The rows hold 15 crystals of space group Cm. Their refractive index and volume per atom are calculated values, obtained with r2SCAN in the unnamed code. Unlike the other values, mean atomic mass is taken directly from the formula.

```
crystal     long-wavelength refractive index  mean atomic mass (u)  volume per atom (Å³)
ScInO3                                  2.07                  41.6                 12.60
HfTiO4                                  2.12                  48.4                 13.28
LuYO3                                   2.02                  62.4                 13.37
YScO3                                   2.01                  36.4                 13.56
Al4AsP3                                 2.75                  34.5                 21.11
ScAlO3                                  1.93                  24.0                 10.75
MgCdTeS                                 2.34                  74.1                 28.63
Ba2Sr2CaO5                              1.93                  57.0                 18.16
ScGaO3                                  2.03                  32.5                 11.24
BaSrTi2O6                               2.32                  41.7                 12.47
Ga2SiGeO7                               1.82                  32.0                 11.01
AlGaIn2P4                               2.99                  56.3                 22.91
MgCd5S6                                 2.26                  64.9                 24.90
Ga4AsP3                                 3.14                  55.8                 20.84
La3YO6                                  2.09                  60.2                 15.72
```

Where the refractive index is higher, the volume per atom is mostly larger too. BaSrTi2O6 and Ba2Sr2CaO5 go against this. BaSrTi2O6 has the higher refractive index (2.32 against 1.93) but the smaller volume per atom (12.47 Å³ against 18.16 Å³). In refractive index, MgCdTeS and BaSrTi2O6 are close, at 2.34 and 2.32. In volume per atom they are far apart, at 28.63 Å³ and 12.47 Å³.